**Crystals that contain carbon compared by Poisson's ratio and Debye temperature**

This entry covers 14 crystals that contain carbon. Their Poisson's ratio and Debye temperature were calculated with PET-MAD-S 1.6, using UPET.

| crystal | Poisson's ratio | elastic Debye temperature (K) |
|---|---|---|
| NbSi3C4 (R3m) | 0.241 | 815.78 |
| Si5Ge2C3 (P3m1) | 0.256 | 616.11 |
| WMo2C3 (R32) | 0.242 | 608.80 |
| Hf2TiTaNbC5 (Imm2) | 0.214 | 587.96 |
| Ti2Ta3C5 (I4/mmm) | 0.229 | 582.50 |
| Zr2Ta4WC7 (Cm) | 0.253 | 517.53 |
| Hf2TaC3 (I4/mmm) | 0.214 | 506.62 |
| ZrHf4CN4 (Imm2) | 0.229 | 496.74 |
| Ti4AlBiC2 (P-6m2) | 0.247 | 468.65 |
| NbVRuC (P-6m2) | 0.359 | 420.71 |
| TaSi3Ge2C2 (P3m1) | 0.308 | 408.13 |
| Ta2WMoCN (P2/m) | 0.345 | 364.91 |
| MgSn3C4N8 (R-3m) | 0.340 | 337.28 |
| Si3Ge4Pb2C (R3m) | 0.360 | 213.39 |

The highest Debye temperature here is 815.78 K, for NbSi3C4. The lowest is 213.39 K, for Si3Ge4Pb2C. A higher Poisson's ratio usually goes with a lower Debye temperature here. This is a tendency, not a strict rule.

Compare Si5Ge2C3 with ZrHf4CN4. The Poisson's ratio of Si5Ge2C3 is higher, at 0.256 versus 0.229. Its Debye temperature, at 616.11 K versus 496.74 K, is higher all the same. WMo2C3 too goes against the tendency when set beside Hf2TaC3. It has the higher Poisson's ratio of the two, 0.242 compared with 0.214 for Hf2TaC3. Its Debye temperature, 608.80 K, is higher than the 506.62 K found for Hf2TaC3. The 3 crystals that contain niobium have a mean Debye temperature of 608.15 K. The others have a mean of 465.51 K.